**Computed bulk modulus and elastic constant C33 for crystals that contain ruthenium**

We calculated the bulk modulus and elastic constant C33 of 10 crystals that contain ruthenium with MACE-MPA-0, using MACE 0.3.16, and collected the results in the table.

```
crystal               bulk modulus (GPa)  C33 (GPa)
KBa3Ru2O9 (P6_3/mmc)               61.33        107
Sr2LaRuO6 (R-3)                   115.08        160
AlCdCoRu (P4mm)                   122.72        178
EuYAl6Ru4 (P6/mmm)                117.22        188
LaTiRu2O6 (R3)                    173.71        201
Sc2AlRuO6 (R-3)                   160.22        203
CoAgRu2 (P6/mmm)                  131.07        206
Sr2RuSnO6 (P4/mmm)                152.44        260
Al3NiRhRu (P4mm)                  184.26        316
Ti5Ru3 (P4/mmm)                   189.17        349
```

Start with the extremes: the elastic constant C33 is highest for Ti5Ru3, at 349 GPa, and lowest for KBa3Ru2O9, at 107 GPa. There is a clear tendency in the table. Crystals whose bulk modulus is higher usually have an elastic constant C33 that is higher. CoAgRu2 and LaTiRu2O6 break the rule: LaTiRu2O6 has a higher bulk modulus (173.71 GPa against 131.07 GPa) and still a lower elastic constant C33 (201 GPa against 206 GPa).